For 9 crystals of three elements, the table reports minimum optical phonon frequency, bulk modulus and Young's modulus as obtained from calculations with PET-MAD-S 1.6. These calculations were carried out in UPET 0.3.1.

| crystal | structure | min. optical phonon at Γ (cm⁻¹) | bulk modulus (GPa) | Young's modulus (GPa) |
|---|---|---|---|---|
| BaTiS4 | C2/c | 50 | 33.9 | 35.63 |
| Ba4AlSn3 | Pmm2 | 30 | 28.1 | 41.41 |
| La2BiTe | I4_1/amd | 27 | 48.4 | 55.42 |
| GaIn2Sb3 | Imm2 | 48 | 43.8 | 59.66 |
| AlInCu | Fmmm | 71 | 89.0 | 65.76 |
| NbPF | Cmmm | 30 | 128.1 | 131.60 |
| Nb6CN5 | P2/m | -238 | 269.0 | 256.08 |
| Ta2MoSi6 | C222 | 131 | 179.8 | 342.09 |
| Sc5InN6 | P2/m | 136 | 191.7 | 348.26 |

- Crystals with a higher Young's modulus tend to have a higher bulk modulus.
- Ba4AlSn3 runs against this tendency when compared with BaTiS4. Its Young's modulus is higher, with 41.41 GPa as opposed to 35.63 GPa. Its bulk modulus, however, is lower, with 28.1 GPa as opposed to 33.9 GPa.
- Nb6CN5 shows the highest bulk modulus in the table, with 269.0 GPa. Ba4AlSn3 lies at the other end, with 28.1 GPa.

A negative value in the phonon table marks an imaginary frequency. Its presence means that this form of the structure is not stable.